Crystals of space group Amm2 that contain boron and their Fermi velocity and mean nearest-neighbour distance

For 6 crystals of space group Amm2 that contain boron, Fermi velocity and mean nearest-neighbour distance were calculated with VASP 6.6.1 at the PBEsol level, and the results are collected below.

| crystal | mean Fermi velocity (×10⁵ m/s) | mean nearest-neighbour distance (Å) |
|---|---|---|
| NiCuBC | 3.36 | 1.83 |
| VCrB2 | 3.48 | 1.97 |
| CdCoB2 | 2.97 | 2.01 |
| VMoB2 | 4.52 | 2.04 |
| VWB2 | 4.73 | 2.04 |
| HfWB2 | 4.91 | 2.12 |

Crystals with a larger mean nearest-neighbour distance mostly have a higher Fermi velocity as well, though not in every case. Against this trend, CdCoB2 has a larger mean nearest-neighbour distance than NiCuBC (2.01 Å and 1.83 Å), but its Fermi velocity of 2.97 ×10⁵ m/s is lower than the 3.36 ×10⁵ m/s of NiCuBC. The largest mean nearest-neighbour distance in the table belongs to HfWB2, at 2.12 Å, and the smallest to NiCuBC, at 1.83 Å.